This table collects calculated distance to the site's neighbours and density of states near the Fermi level for 7 gallium-doped crystals, obtained with PBE+D3(BJ) in the unnamed code.

```
crystal   crystal structure                                                                defect  mean distance to neighbours (Å)  DOS within 0.4 eV of the Fermi level (states/eV per atom)
SnO                  P4/nmm  Ga-doped, −0.75% biaxial strain in the (001) plane, cell of 32 atoms                             2.17                                                      0.095
TiPtS4                P-3m1                                            Ga-doped, cell of 24 atoms                             2.46                                                      0.182
ZnSiSb2                 R3m                                            Ga-doped, cell of 28 atoms                             2.63                                                      0.231
TiSnS4                 P2/m                                            Ga-doped, cell of 24 atoms                             2.48                                                      0.237
PtSnTe4                P2/m                                            Ga-doped, cell of 24 atoms                             2.85                                                      0.378
Cu2TeSe                Pmm2                                            Ga-doped, cell of 32 atoms                             2.65                                                      0.383
Nb2WMoS8               Pmm2                                            Ga-doped, cell of 48 atoms                             2.49                                                      0.417
```

In general, the density of states near the Fermi level is higher where the distance to the site's neighbours is larger. Ga-doped PtSnTe4 and Ga-doped Nb2WMoS8 are one exception to this tendency: Ga-doped PtSnTe4 has the larger distance to the site's neighbours (2.85 Å against 2.49 Å), yet its density of states near the Fermi level is lower (0.378 states/eV per atom against 0.417 states/eV per atom). With a distance to the site's neighbours of 2.48 Å, Ga-doped TiSnS4 is close to Ga-doped Nb2WMoS8 at 2.49 Å. The density of states near the Fermi level of Ga-doped TiSnS4, 0.237 states/eV per atom, differs clearly from the 0.417 states/eV per atom of Ga-doped Nb2WMoS8.